We calculate the minimum direct gaps of 16 crystals of space group R3m. We use HSE03 and run the calculations in VASP 6.6.1. The table below shows the results. The crystal structures come from an earlier relaxation with PBE. We list the mean atomic mass for comparison. It comes from the formula, not from the calculations.

| crystal | minimum direct gap (eV) | mean atomic mass (u) |
|---|---|---|
| BaTiO3 | 4.3 | 47 |
| BaCeO2F2 | 3.3 | 58 |
| Al4AsP3 | 2.8 | 34 |
| Al2Ga3P5 | 2.4 | 42 |
| CdZnS2 | 2.2 | 60 |
| TiSiC2 | 2.0 | 25 |
| ZnSiN2 | 1.6 | 30 |
| Ga3In2P5 | 1.3 | 59 |
| Zn2TeSe | 1.3 | 84 |
| HgPbTe2 | 0.8 | 166 |
| AlIn3N4 | 0.8 | 53 |
| BeSnAs2 | 0.5 | 69 |
| AlInSbAs | 0.5 | 85 |
| HgZnTe2 | 0.4 | 130 |
| SnPbSeS | 0.3 | 109 |
| HgCdTe2 | 0.2 | 142 |

BaTiO3 has the largest minimum direct gap in the table, at 4.3 eV. HgCdTe2 has the smallest, at 0.2 eV. Crystals with a higher mean atomic mass mostly have a smaller minimum direct gap. An exception is BaCeO2F2 against ZnSiN2: BaCeO2F2 has the higher mean atomic mass of the two (58 u against 30 u), yet its minimum direct gap of 3.3 eV is larger than that of ZnSiN2 (1.6 eV). Group the crystals. Those that contain mercury (3 of them) average 0.5 eV in minimum direct gap. The remaining ones average 1.8 eV.